Comparing crystals that contain silicon by minimum optical phonon frequency, transverse speed of sound and volume per atom

The table below lists the minimum optical phonon frequency, transverse speed of sound and volume per atom of 8 crystals that contain silicon, all calculated with PET-MAD-S 1.6 in UPET.

```
crystal,structure,min. optical phonon at Γ (cm⁻¹),transverse speed of sound (km/s),volume per atom (Å³)
Si7Pb3,R3m,32,2.47,25.99
Pd3PtSi2Ge2,Pm,67,2.52,15.57
NbSi2C3,P3m1,78,5.05,11.59
Si5SnC6,P3m1,92,6.10,11.30
Si9Ge,Cm,110,4.53,20.40
Si3Sn,Fmm2,112,3.12,24.76
Ta2W2Si5Ge3,Pm,116,3.70,14.46
NbInSi2O8,I-4m2,129,4.37,10.63
```

Of all crystals in the table, Si5SnC6 has the highest transverse speed of sound (6.10 km/s) and Si7Pb3 the lowest transverse speed of sound (2.47 km/s). On the whole, the transverse speed of sound and the volume per atom move in opposite directions: a higher transverse speed of sound tends to come with a smaller volume per atom. NbSi2C3 and NbInSi2O8 do not follow this. The transverse speed of sound of NbSi2C3 is higher (5.05 km/s versus 4.37 km/s), but its volume per atom of 11.59 Å³ is larger than the 10.63 Å³ of NbInSi2O8.